For 10 films that contain aluminium, minimum direct gap and surface energy were calculated with PBEsol, using Quantum ESPRESSO 7.5.

```
crystal             crystal structure    film  minimum direct gap (eV)  surface energy (J/m²)
GaAlP2(010)                    Pmc2_1  13.3 Å                      1.5                  0.900
Al3Ga3Sb2As3P(010)                 Cm   6.1 Å                      0.5                  0.720
Sc3AlInN5(010)                     Cm   4.5 Å                      1.8                  1.092
Al2SbP(11-20)                     R3m  18.5 Å                      0.8                  0.604
AlSb(11-20)                  wurtzite  13.1 Å                      1.2                  0.580
AlGaInAs3(010)                     Cm   6.2 Å                      0.8                  0.707
AlGaB2N4(11-20)                  P3m1   4.3 Å                      1.6                  1.376
InAlN2(100)                    Pmn2_1   9.9 Å                      1.3                  1.592
AlGaO3(10-11)                     R-3   4.0 Å                      2.7                  1.293
AlIn2SbAs2(010)                  Imm2   8.7 Å                      0.7                  0.570
```

- A higher surface energy is mostly found in crystals whose minimum direct gap is larger.
- Sc3AlInN5(010) does not fit this trend. Its minimum direct gap is larger than that of InAlN2(100) (1.8 eV against 1.3 eV), yet its surface energy is lower (1.092 J/m² against 1.592 J/m²).
- A further exception: AlSb(11-20) has a larger minimum direct gap than Al3Ga3Sb2As3P(010), 1.2 eV against 0.5 eV, but its surface energy is lower, 0.580 J/m² against 0.720 J/m².
- The 3 crystals that contain nitrogen have a mean surface energy of 1.353 J/m², the others one of 0.768 J/m².